This table gives calculated values of the effective hole mass and minimum direct gap for 11 crystals that contain lutetium, obtained with PBE in FLEUR. Before these calculations, the structures had been relaxed with a different method, PBEsol. The mean atomic masses are determined by the formulas, not by the calculations.

| crystal | hole mass (mₑ) | mean atomic mass (u) | minimum direct gap (eV) |
|---|---|---|---|
| CsLuF4 (R-3m) | 3.9 | 64 | 6.461 |
| LaLuO3 (P6_3/mmc) | 2.6 | 72 | 3.320 |
| LuGa2InO6 (P-3m1) | 2.6 | 53 | 1.880 |
| LuNbO4 (P-4m2) | 1.5 | 55 | 1.982 |
| LuAlO3 (P6_3/mmc) | 1.2 | 50 | 3.910 |
| LuScAl2O6 (P-3m1) | 1.1 | 37 | 4.237 |
| LuAl3N4 (P3m1) | 1.0 | 39 | 2.957 |
| LaLuAl2O6 (R32) | 0.9 | 46 | 5.007 |
| LuScO3 (P3m1) | 0.9 | 54 | 3.996 |
| KLuS2 (R-3m) | 0.5 | 70 | 3.085 |
| Lu3InN4 (I4/mmm) | 0.3 | 87 | 0.682 |

The effective hole mass ranges from 0.3 mₑ for Lu3InN4 to 3.9 mₑ for CsLuF4. Sorted by minimum direct gap, the crystals show no systematic order in effective hole mass.